Crystals of space group I4/mmm that contain ruthenium, with calculated density of states near the Fermi level, basal-plane product of resistivity and mean free path and Drude plasma energy

Calculated data: density of states near the Fermi level, basal-plane product of resistivity and mean free path and Drude plasma energy of 10 crystals of space group I4/mmm that contain ruthenium. Method: PBEsol. Program: unnamed code.

```
crystal	DOS within 0.2 eV of the Fermi level (states/eV per atom)	basal-plane product of resistivity and mean free path (×10⁻¹⁶ Ω m²)	Drude plasma energy (eV)
AgRu3	1.3	4.6	6.22
TiRu3	1.2	5.9	6.16
NbRu2	0.8	6.8	5.92
Ta2AgRu	0.7	8.3	5.79
Ta2AlRu	1.0	6.9	5.59
CuRuW2	0.8	8.4	5.15
LaRu2Si2	0.4	23.5	4.31
CaRu2P2	0.3	20.2	4.22
LaRu2Ge2	0.5	25.3	4.13
BaRu2As2	0.3	24.4	3.02
```

A higher Drude plasma energy mostly goes with a smaller basal-plane product of resistivity and mean free path in this table. Compare Ta2AgRu with Ta2AlRu. Ta2AgRu has the higher Drude plasma energy (5.79 eV against 5.59 eV), but its basal-plane product of resistivity and mean free path is larger (8.3 ×10⁻¹⁶ Ω m² against 6.9 ×10⁻¹⁶ Ω m²). For basal-plane product of resistivity and mean free path, the top value is 25.3 ×10⁻¹⁶ Ω m², for LaRu2Ge2. The bottom value is 4.6 ×10⁻¹⁶ Ω m², for AgRu3.